The table lists lattice parameter a and elastic constant C44 for 16 crystals with the Heusler structure. All values were calculated with PET-OMat-S in UPET 0.3.1.

```
crystal,a (Å),C44 (GPa)
Ac2ZnPb,8.1203,17
Li2NdSm,7.6108,23
CaCdPd2,6.7838,38
AgAuPd2,6.4295,80
Ta2OsW,6.4250,115
ScInCu2,6.4087,71
MgZn2Au,6.3835,54
Ta2CoMo,6.3064,85
Ti2RuMo,6.2400,42
VNi2Pb,6.1508,26
MnCo2Sb,6.0065,100
LiNi2Sn,5.9894,70
AlCo2Ag,5.9261,88
Cr2GaCo,5.8666,115
Mn2FeCo,5.6458,126
CrCo2Si,5.6376,141
```

Crystals with a larger lattice parameter a mostly have a lower elastic constant C44. Compare Ta2OsW with LiNi2Sn. Ta2OsW has the larger lattice parameter a, 6.4250 Å against 5.9894 Å, and still its elastic constant C44 of 115 GPa is higher than the 70 GPa of LiNi2Sn. Similar lattice parameters a (6.4250 Å for Ta2OsW, 6.3835 Å for MgZn2Au) do not bring similar elastic constants C44 here: 115 GPa against 54 GPa. Elastic constant C44 ranges from 17 GPa for Ac2ZnPb up to 141 GPa for CrCo2Si.